# Maximum zone-centre phonon frequency without LO shift and volume per atom across crystals that contain bismuth

For 7 crystals that contain bismuth, maximum zone-centre phonon frequency without LO shift and volume per atom were calculated with MACE-MPA-0 using MACE. The results are tabulated below.

| crystal | max. phonon at Γ, no LO shift (cm⁻¹) | volume per atom (Å³) |
|---|---|---|
| CsLi6BiO6 (R-3m) | 551.24 | 11.8 |
| BiPSe2O2 (Cmmm) | 643.07 | 19.4 |
| AlGaBi2 (Cm) | 245.72 | 33.0 |
| AlBiO3 (R3c) | 680.18 | 11.6 |
| In2Au6PdBi (P3m1) | 139.49 | 22.0 |
| MgGeBi2 (I-42d) | 220.81 | 35.3 |
| TiFe2BiO6 (R3) | 609.11 | 12.2 |

Where the maximum zone-centre phonon frequency without LO shift is higher, the volume per atom is mostly smaller. Against this tendency, BiPSe2O2 has a higher maximum zone-centre phonon frequency without LO shift than CsLi6BiO6 (643.07 cm⁻¹ against 551.24 cm⁻¹) and still a larger volume per atom (19.4 Å³ against 11.8 Å³).